Below are 14 crystals that contain cadmium. For each, the table gives elastic constant C13, density and elastic constant C33 as calculated with PBE in the unnamed plane-wave code.

```
crystal	structure	C13 (GPa)	density (g/cm³)	C33 (GPa)
ZnCdTe2	R3m	23.8	5.5	71.80
ZnCdO2	P-4m2	100.7	6.0	134.21
Cd3Hg2Se2S3	R3m	33.0	5.9	79.79
MgCd2O3	P3m1	72.6	5.4	179.51
Li2Mn3CdO8	R-3m	30.6	4.3	123.49
CdHg2S3	P3m1	34.9	6.3	82.91
AlInCdO4	R3m	114.1	6.0	265.44
Zn3CdSe2S2	P3m1	35.2	4.7	113.22
CdSnP2	I-42d	45.0	4.6	81.12
ZnCdO2	P-6m2	88.5	6.2	144.04
CdSn2Te2Se	P3m1	32.8	6.4	52.07
Mg2Cd4TeS5	P3m1	32.6	4.1	83.92
MgZn2CdTe4	P-4m2	31.3	5.0	54.22
CdSe	wurtzite	30.7	5.3	73.49
```

For elastic constant C33, the top value is 265.44 GPa, for AlInCdO4. The bottom value is 52.07 GPa, for CdSn2Te2Se. There is a tendency here. Crystals with a higher elastic constant C33 usually have a higher elastic constant C13. Compare Li2Mn3CdO8 with Cd3Hg2Se2S3. Li2Mn3CdO8 has the higher elastic constant C33 (123.49 GPa against 79.79 GPa), but its elastic constant C13 is lower (30.6 GPa against 33.0 GPa). Split the table by whether the crystals contain oxygen. The 5 that do have a mean elastic constant C33 of 169.34 GPa. The others average 76.95 GPa.

Volumes from PBE tend to be a little too large, so densities come out a little too low.